Calculated outward shift of the neighbours and maximum shift of a host atom for point defects in crystals that contain tellurium

Calculated quantities: outward shift of the neighbours and maximum shift of a host atom. Set: 14 point defects in crystals that contain tellurium. Method: PET-OMat-S+D3(BJ). Program: UPET.

\begin{tabular}{lrrrr}
\hline
crystal & crystal structure & defect & mean outward shift of neighbours (Å) & max. shift of a host atom (Å) \\
\hline
CdTe & wurtzite & Cd-on-Te antisite, cell of 36 atoms & 0.070 & 0.091 \\
Sb2Te3 & R-3m & Te vacancy (3-fold site), −1\% biaxial strain in the (0001) plane, cell of 34 atoms & -0.151 & 0.170 \\
Sb2Te2S & R3m & S-on-Sb antisite (3-fold site), cell of 35 atoms & 0.236 & 0.428 \\
Bi2Sb2Te3S3 & Cm & S vacancy (1-fold site), cell of 29 atoms & -0.373 & 0.387 \\
Bi2SbTe3 & P3m1 & Te-on-Sb antisite (3-fold site), cell of 36 atoms & 0.123 & 0.126 \\
MnBi2Te4 & – & Mn-on-Bi antisite, sheet, cell of 28 atoms & -0.197 & 0.301 \\
Ga9In3Te2SeS9 & P31m & Ga-on-S antisite (site 2 of 4), cell of 24 atoms & 0.126 & 0.284 \\
WTeS & – & S-on-Te antisite, sheet, cell of 36 atoms & -0.017 & 0.109 \\
Bi3TeSe2 & P3m1 & Se-on-Bi antisite (site 6 of 6), cell of 36 atoms & 0.072 & 0.124 \\
ZnCdTeSe & R3m & Cd-on-Zn antisite, cell of 28 atoms & 0.152 & 0.153 \\
Bi2TeSe2 & R-3m & Bi-on-Se antisite, cell of 35 atoms & -0.015 & 0.083 \\
Sb4Te3Se2S & – & Te-on-Se antisite (6-fold site), sheet, cell of 20 atoms & 0.089 & 0.173 \\
Cd3Te2Se & P3m1 & Cd-on-Se antisite, cell of 24 atoms & 0.167 & 0.345 \\
Cd2TeSe & R3m & Cd vacancy (next to 3 Se and 1 Te), cell of 27 atoms & -0.232 & 0.447 \\
\hline
\end{tabular}

Outward shift of the neighbours ranges from -0.373 Å for the S vacancy in Bi2Sb2Te3S3 to 0.236 Å for the S-on-Sb antisite in Sb2Te2S. The values of maximum shift of a host atom and outward shift of the neighbours in the table are not related in a clear way.